The table lists degree of spin polarisation near the Fermi level and mean nearest-neighbour distance for 11 crystals that contain gadolinium, calculated with PBEsol in VASP.

| crystal | degree of spin polarisation (%) | mean nearest-neighbour distance (Å) |
|---|---|---|
| GdAl2 (cubic Laves) | 27 | 2.928 |
| GdZn2 (cubic Laves) | 24 | 2.854 |
| GdOs2Si2 (I4/mmm) | 12 | 2.543 |
| Gd2TiN3 (Immm) | 29 | 2.255 |
| GdNi3B (Pm-3m) | 2 | 2.159 |
| GdN (rock salt) | 72 | 2.462 |
| Gd2MnFeSi2 (P-4m2) | 43 | 2.542 |
| GdP (rock salt) | 37 | 2.827 |
| GdYPt2Sn2 (R3m) | 12 | 2.839 |
| SrGdCuO4 (I4mm) | 0 | 2.060 |
| GdNi2Si3 (P6/mmm) | 19 | 2.476 |

The mean nearest-neighbour distance is largest for GdAl2 (2.928 Å) and smallest for SrGdCuO4 (2.060 Å). A relation between mean nearest-neighbour distance and degree of spin polarisation near the Fermi level cannot be made out from these values. Although GdOs2Si2 and Gd2MnFeSi2 are close in mean nearest-neighbour distance, at 2.543 Å and 2.542 Å, they differ clearly in degree of spin polarisation near the Fermi level, at 12 % and 43 %.